Here are the formation energy and band gap for 14 crystals that contain lithium. All values were calculated with PBEsol, using Quantum ESPRESSO.

| crystal | structure | formation energy (eV/atom) | band gap (eV) |
|---|---|---|---|
| NaLi7HfO6 | P1 | -2.189 | 4.8 |
| KLiTa2O6 | C2 | -2.688 | 4.3 |
| Rb3LiI4 | Pm-3m | -1.486 | 3.2 |
| LiSbBr2F2 | Pmn2_1 | -1.767 | 2.8 |
| SrLiZrNbO6 | F-43m | -2.927 | 2.4 |
| Li2SbPO6 | R-3 | -1.830 | 2.3 |
| Li2LaYCu4P4 | P-3m1 | -0.858 | 0.0 |
| Li2FeP2Te6 | P312 | -0.186 | 0.0 |
| K2LiTe3 | Cmcm | -0.742 | 0.0 |
| Li6Ta2NbO6 | P-31m | -1.729 | 0.0 |
| Li4HgGeO4 | C2/m | -1.362 | 0.0 |
| Li2NF | P-6m2 | -1.609 | 0.0 |
| LiCdAg6 | P4/mmm | -0.095 | 0.0 |
| Li3Ga2 | R-3m | -0.339 | 0.0 |

LiCdAg6 has the highest formation energy in the table, -0.095 eV/atom, and SrLiZrNbO6 the lowest, -2.927 eV/atom. There is a general tendency for the band gap to fall as the formation energy rises, though not in every case. This does not hold for Rb3LiI4 and Li2SbPO6. Although Rb3LiI4 has a higher formation energy, -1.486 eV/atom against -1.830 eV/atom, its band gap of 3.2 eV is larger than the 2.3 eV of Li2SbPO6. The 6 crystals that contain oxygen have a mean formation energy of -2.121 eV/atom, the others one of -0.885 eV/atom. The band gaps here come from PBEsol, and those are usually smaller than measured ones.